All 19 films that contain molybdenum in the table were run with r2SCAN+rVV10 in VASP, and the columns give work function and density of states near the Fermi level. Structures came from an earlier relaxation with PBEsol.

| crystal | crystal structure | film | work function (eV) | DOS within 0.2 eV of the Fermi level (states/eV per atom) |
|---|---|---|---|---|
| TiNbMo2(010) | Imm2 | 8.8 Å | 4.588 | 1.003 |
| Nb2WMo2(10-11) | R-3m | 11.3 Å | 3.456 | 0.702 |
| W2MoN3(11-20) | P-6m2 | 8.5 Å | 4.538 | 0.446 |
| TaNbMoP3(10-10) | – | 10 Å, Mo at the surface | 4.528 | 0.548 |
| TiRuMo2N2(100) | Imm2 | 6.3 Å | 4.084 | 0.596 |
| Ta2MoSi6(001) | C222 | 19.6 Å | 4.008 | 0.460 |
| TaW2Mo(001) | C2/c | 9.0 Å | 4.781 | 0.617 |
| WMoSi2(10-10) | P-3m1 | 10.7 Å | 4.700 | 0.539 |
| ReMoTe2S2(110) | Imm2 | 15.0 Å | 4.819 | 0.288 |
| W4Mo(100) | C2/m | 6.4 Å | 4.523 | 0.893 |
| TiMoC(11-20) | P3m1 | 4.5 Å | 3.592 | 0.720 |
| Zr3MoC4(010) | C2/m | 4.9 Å | 3.581 | 0.389 |
| AlMoB(001) | Cmcm | 9.3 Å | 4.440 | 0.403 |
| RuMoN2(11-20) | P6_3/mmc | 4.3 Å | 4.362 | 0.735 |
| ZrIr2MoSi2(010) | Pmc2_1 | 21.7 Å | 3.948 | 0.525 |
| CrMoCN(11-20) | P3m1 | 7.0 Å | 4.184 | 0.514 |
| WMoSi4(010) | Cmmm | 7.8 Å | 4.620 | 0.360 |
| MoSi3C4(11-20) | P3m1 | 7.7 Å | 4.884 | 0.231 |
| PtMo(001) | Pmma | 4.9 Å | 5.167 | 0.801 |

No clear trend links work function to density of states near the Fermi level in this set. Splitting the table, the 3 crystals that contain titanium average 0.773 states/eV per atom in density of states near the Fermi level, and the others 0.528 states/eV per atom.